### Crystals that contain gallium, band gap and volume per atom

Calculated with r2SCAN in VASP, the band gap and volume per atom of 12 crystals that contain gallium are listed here. The mean atomic mass column follows directly from each formula.

```
crystal             band gap (eV)  volume per atom (Å³)  mean atomic mass (u)
Ga2CdTe4 (I-4)                1.6                32.810                 108.9
AlGaBi2 (Pmc2_1)              0.0                32.132                 128.7
GaIn3Sb2As2 (Cm)              0.0                30.221                 100.9
Ga2InAs3 (P3m1)               0.3                24.645                  79.8
Ga2HgS4 (I-4)                 2.1                22.867                  66.9
Al2GaAsP2 (Imm2)              1.8                21.195                  43.4
Al3Ga3As2P4 (Pmm2)            1.7                21.150                  47.0
GaB2SbP2 (P3m1)               0.4                16.662                  45.8
LuGaO3 (C2/m)                 3.8                12.091                  58.5
VMnGaNi (F-43m)               0.0                11.808                  58.6
Sc6GaInN8 (C2)                1.3                11.400                  35.4
GaHO2 (P2_13)                 3.4                 7.508                  25.7
```

The volume per atom is largest for Ga2CdTe4 and smallest for GaHO2. A higher mean atomic mass tends to go with a larger volume per atom, though not without exceptions. The tendency fails for VMnGaNi and Al2GaAsP2: mean atomic mass 58.6 u against 43.4 u, volume per atom 11.808 Å³ against 21.195 Å³. The crystal with the higher mean atomic mass, VMnGaNi, has the smaller volume per atom.